For each of 7 sheets that contain nitrogen, the table shows the band gap and mean nearest-neighbour distance. These figures were computed with GFN1-xTB, using tblite.

```
crystal                   form  band gap (eV)  mean nearest-neighbour distance (Å)
B4PN3             single layer          2.672                                 1.52
B3P2N             single layer          0.836                                 1.60
BN       turned 180°, B over N          4.212                                 1.45
B3PN2             single layer          1.959                                 1.54
B4P3N             single layer          1.344                                 1.66
B2AsN             single layer          1.262                                 1.59
B6P5N             single layer          1.111                                 1.72
```

BN has the largest band gap in the table, 4.212 eV. The smallest band gap belongs to B3P2N, at 0.836 eV. As a rule here, the band gap is smaller in crystals whose mean nearest-neighbour distance is larger. B4P3N and B3P2N go against this. Although B4P3N has the larger mean nearest-neighbour distance of the two (1.66 Å and 1.60 Å), its band gap of 1.344 eV is larger than the 0.836 eV of B3P2N.